Maximum shift of a host atom, defect formation energy and outward shift of the neighbours of silicon vacancies

The table lists the maximum shift of a host atom, defect formation energy and outward shift of the neighbours of 15 silicon vacancies, calculated with LDA in GPAW 26.7.0.

| crystal | crystal structure | defect | max. shift of a host atom (Å) | defect formation energy (eV) | mean outward shift of neighbours (Å) |
|---|---|---|---|---|---|
| Si5GeN8 | Pm | Si vacancy (site 5 of 5), cell of 27 atoms | 0.2 | 12.3 | 0.084 |
| Si5Ge3 | Cm | Si vacancy (site 5 of 5), cell of 31 atoms | 0.4 | 2.7 | −0.113 |
| SiGe | Cm | Si vacancy (site 6 of 6), cell of 35 atoms | 0.4 | 2.5 | −0.270 |
| Si2GeSn | Pmm2 | Si vacancy (next to 2 Si and 2 Sn), +2% biaxial strain in the (001) plane, cell of 31 atoms | 0.5 | 2.3 | −0.255 |
| Si3GeO8 | C2 | Si vacancy (site 2 of 2), cell of 23 atoms | 0.7 | 15.6 | −0.293 |
| SiC | zinc blende | Si vacancy, cell of 53 atoms | 0.2 | 7.4 | 0.174 |
| Si3As4 | P-43m | Si vacancy, cell of 27 atoms | 0.8 | 1.1 | −0.630 |
| W2MoSi5Ge | Fmm2 | Si vacancy (next to 3 Ge, 3 Mo, 2 Si and 2 W), cell of 26 atoms | 0.2 | 2.5 | −0.014 |
| RuSi | P2_13 | Si vacancy, cell of 31 atoms | 0.1 | 1.8 | −0.043 |
| Si9Ge | R3m | Si vacancy (site 1 of 9), cell of 29 atoms | 0.6 | 3.5 | −0.349 |
| WMoSi3Ge | P4mm | Si vacancy (next to 1 Ge, 1 Mo, 4 Si and 4 W), cell of 23 atoms | 0.2 | 2.9 | −0.033 |
| Si5Ge | C2/m | Si vacancy (site 3 of 5), cell of 23 atoms | 0.3 | 2.7 | −0.148 |
| Si14GeSn | P-42m | Si vacancy (site 2 of 5), cell of 31 atoms | 0.5 | 2.9 | −0.318 |
| SiGe4 | C2/m | Si vacancy, cell of 29 atoms | 0.5 | 2.5 | −0.354 |
| Si2Ge | P3m1 | Si vacancy (site 8 of 8), cell of 35 atoms | 0.6 | 3.3 | −0.306 |

- The Si vacancy in SiC has the largest outward shift of the neighbours in the table, 0.174 Å, and the Si vacancy in Si3As4 the smallest, −0.630 Å.
- Broadly, outward shift of the neighbours and maximum shift of a host atom run opposite, so a larger outward shift of the neighbours usually means a smaller maximum shift of a host atom.
- The trend fails for the Si vacancy in Si3GeO8 against the Si vacancy in SiGe4. With the larger outward shift of the neighbours (−0.293 Å against −0.354 Å), the Si vacancy in Si3GeO8 has the larger maximum shift of a host atom (0.7 Å against 0.5 Å).